**Elastic constant C12, volume per atom and elastic constant C13 across crystals that contain zinc**

Calculated elastic constant C12, volume per atom and elastic constant C13 for 8 crystals that contain zinc follow. Method: PBE, program: GPAW.

```
crystal    structure  C12 (GPa)  volume per atom (Å³)  C13 (GPa)
ZnSnSb2        I-42d         31                32.446       30.9
Zn2CdTe3        P3m1         27                31.468       24.2
ZnCdSe2        I-42d         43                26.348       42.6
Zn4Te2SeS       P3m1         37                25.483       28.4
ZnCdSeS          R3m         39                24.637       34.0
ZnCd2S3         P3m1         42                23.914       39.0
Zn2CdHgS4       P3m1         44                23.198       39.8
ZnSiN2          P3m1        115                10.787       79.0
```

Of all entries, ZnSnSb2 shows the largest volume per atom (32.446 Å³) and ZnSiN2 the smallest (10.787 Å³). Elastic constant C12 and volume per atom tend to move in opposite directions: where elastic constant C12 is higher, volume per atom is usually smaller. An exception: ZnCdSe2 has a higher elastic constant C12 than ZnCdSeS (43 GPa, 39 GPa), while its volume per atom of 26.348 Å³ is larger than the 24.637 Å³ of ZnCdSeS.